Listed below are 13 crystals that contain nitrogen with their Poisson's ratio, shear modulus, minimum optical phonon frequency and maximum zone-centre phonon frequency without LO shift. All values were calculated with PET-OMAD-S+D3(BJ), using UPET 0.3.1.

| crystal | structure | Poisson's ratio | shear modulus (GPa) | min. optical phonon at Γ (cm⁻¹) | max. phonon at Γ, no LO shift (cm⁻¹) |
|---|---|---|---|---|---|
| AlBAsN | R3m | 0.2571 | 90 | 149.9 | 870 |
| In2BN3 | Cmc2_1 | 0.2896 | 95 | 107.3 | 874 |
| Hf2SiN4 | I-42d | 0.3024 | 90 | 97.9 | 857 |
| ZnSiN2 | P3m1 | 0.2875 | 95 | 172.8 | 1017 |
| Ge3Sn3N8 | P-6 | 0.2595 | 56 | −132.3 | 839 |
| Ga6InN7 | R3m | 0.2854 | 89 | 52.8 | 727 |
| YScAlN3 | P3m1 | 0.2348 | 130 | 149.4 | 690 |
| YAl2In2N5 | Cm | 0.3473 | 52 | 87.7 | 705 |
| YSc2AlN4 | Cmmm | 0.2316 | 137 | 133.7 | 660 |
| Zn2IN | P3m1 | 0.3867 | 14 | 74.5 | 633 |
| Y2ScAlN4 | Cm | 0.2281 | 120 | 159.4 | 647 |
| Sc5AlN6 | P-6m2 | 0.3075 | 78 | 139.4 | 775 |
| Sn3N4 | I-43d | 0.3533 | 25 | 68.8 | 703 |

- A higher shear modulus tends to go with a lower Poisson's ratio, though not in every case.
- Hf2SiN4 goes against this. Its shear modulus is higher than that of Ge3Sn3N8 (90 GPa against 56 GPa), yet its Poisson's ratio is higher (0.3024 against 0.2595).
- The lowest Poisson's ratio is that of Y2ScAlN4, 0.2281. The highest is that of Zn2IN, 0.3867.
- Taking the 4 crystals that contain scandium, the Poisson's ratio averages 0.2505, against 0.3076 for the remainder.

Imaginary frequencies are given as negative numbers in the table. One such value is enough to show the structure is unstable in this form.